For 11 crystals of space group Amm2 we calculated the density of states near the Fermi level, mean nearest-neighbour distance and density with TM, using VASP. The results are collected in the table below.

```
crystal	DOS within 0.2 eV of the Fermi level (states/eV per atom)	mean nearest-neighbour distance (Å)	density (g/cm³)
TiVB2	0.462	2.0366	5.16
TiTaSi4	0.427	2.5018	6.66
ZrMo3CN3	0.505	2.1365	8.45
ZrHf3CN3	0.261	2.2564	11.96
TiNbSi4	0.417	2.5012	4.93
VCrB2	0.547	1.9783	6.05
VWB2	0.439	2.0492	11.03
ZrNb3CN3	0.331	2.1797	7.87
ZrV3CN3	0.452	2.0376	6.38
ZrTiSi4	0.226	2.5256	4.60
VMoB2	0.456	2.0438	7.26
```

Values of the density range from 4.60 g/cm³ for ZrTiSi4 to 11.96 g/cm³ for ZrHf3CN3. Within this set, the mean nearest-neighbour distance does not vary with the density in any systematic way. The mean density is 5.34 g/cm³ for the 4 crystals that contain titanium and 8.43 g/cm³ for those that do not.